# Cadmium vacancies: calculated maximum gap near the Fermi level and outward shift of the neighbours

The following table gives maximum gap near the Fermi level and outward shift of the neighbours for 12 cadmium vacancies. The values were obtained with PBEsol, as implemented in the unnamed plane-wave code.

\begin{tabular}{lrrrr}
\hline
crystal & crystal structure & defect & max. gap near the Fermi level (eV) & mean outward shift of neighbours (Å) \\
\hline
ZnCd5Hg2Se8 & Cm & Cd vacancy (site 2 of 5), cell of 31 atoms & 0.4 & -0.2 \\
Cd8Te3Se5 & Cm & Cd vacancy (site 7 of 8), cell of 31 atoms & 0.6 & -0.2 \\
MgCd5Se6 & P3m1 & Cd vacancy (site 4 of 5), cell of 47 atoms & 0.8 & -0.2 \\
Zn3Cd4SeS6 & R3m & Cd vacancy (site 2 of 4), cell of 41 atoms & 0.8 & -0.2 \\
SrCaCd4P4 & C2/m & Cd vacancy (site 1 of 2), cell of 29 atoms & 0.9 & 0.0 \\
Ga2CdTe4 & I-4 & Cd vacancy, cell of 34 atoms & 1.0 & -0.4 \\
MgCdSeS & P3m1 & Cd vacancy, cell of 35 atoms & 1.7 & 0.0 \\
CdPtF6 & R-3 & Cd vacancy, cell of 31 atoms & 1.8 & 0.1 \\
CdBiBrO2 & P2\_1/m & Cd vacancy, cell of 29 atoms & 2.3 & 0.2 \\
CdSiSnO5 & C2/c & Cd vacancy, cell of 47 atoms & 2.5 & 0.1 \\
Li4Cd2SiGeO8 & Pm & Cd vacancy (site 1 of 2), cell of 31 atoms & 2.6 & 0.2 \\
CdSO4 & Pmn2\_1 & Cd vacancy, cell of 23 atoms & 3.5 & 0.0 \\
\hline
\end{tabular}

Among these crystals, the maximum gap near the Fermi level is largest for the Cd vacancy in CdSO4, at 3.5 eV, and smallest for the Cd vacancy in ZnCd5Hg2Se8, at 0.4 eV. The outward shift of the neighbours and the maximum gap near the Fermi level tend to rise together: a larger outward shift of the neighbours usually comes with a larger maximum gap near the Fermi level.

The tendency fails for the Cd vacancy in CdBiBrO2 and the Cd vacancy in CdSO4. Although the Cd vacancy in CdBiBrO2 has the larger outward shift of the neighbours, 0.2 Å against 0.0 Å, its maximum gap near the Fermi level of 2.3 eV is smaller than the 3.5 eV of the Cd vacancy in CdSO4. The mean maximum gap near the Fermi level is 2.7 eV for the 4 crystals that contain oxygen and 1.0 eV for all others.